## Comparison of point defects in crystals that contain oxygen by distance to the site's neighbours, change in volume per atom and density of states near the Fermi level

We calculated the distance to the site's neighbours, change in volume per atom and density of states near the Fermi level for 12 point defects in crystals that contain oxygen using r2SCAN in VASP, and the results are gathered in the table.

| crystal | crystal structure | defect | mean distance to neighbours (Å) | change in volume (%) | DOS within 0.4 eV of the Fermi level (states/eV per atom) |
|---|---|---|---|---|---|
| Ag5Pb2O6 | P-31m | 16.7% In | 2.19 | −1.6 | 0.1 |
| InFeO3 | R3c | 12.5% Cd | 2.27 | 1.6 | 0.2 |
| CoPtO2 | R-3m | 14.3% Ag | 2.10 | 0.9 | 0.2 |
| TiNbIr2O8 | Cmmm | N-doped, cell of 24 atoms | 1.97 | 0.4 | 0.2 |
| CrO2 | P4_2/mnm | Fe-doped, cell of 24 atoms | 1.89 | −0.8 | 0.3 |
| BaTaO3 | R-3m | 25% La, −2% biaxial strain in the (111) plane | 2.27 | 6.9 | 0.3 |
| BaBiO3 | C2/m | 16.7% C | 2.20 | 0.3 | 0.4 |
| ZrNbO4 | P-4m2 | Y-doped, cell of 24 atoms | 2.24 | 1.7 | 0.4 |
| AgO | P4_2/mmc | 6.25% N | 2.08 | −0.5 | 0.5 |
| HfIrRu2O8 | Immm | As-doped, cell of 24 atoms | 2.36 | 6.1 | 0.5 |
| IrO2 | Pa-3 | 6.25% F | 2.09 | 1.0 | 0.6 |
| RuO2 | P4_2/mnm | Br-doped, cell of 24 atoms | 2.30 | 5.7 | 0.6 |

By and large, the distance to the site's neighbours and the change in volume per atom rise together here: where the distance to the site's neighbours is larger, the change in volume per atom is usually larger too. The trend does not hold for Ag5Pb2O6 with 16.7% In compared with N-doped TiNbIr2O8. Although Ag5Pb2O6 with 16.7% In has the larger distance to the site's neighbours, 2.19 Å against 1.97 Å, its change in volume per atom of −1.6 % is smaller than the 0.4 % of N-doped TiNbIr2O8.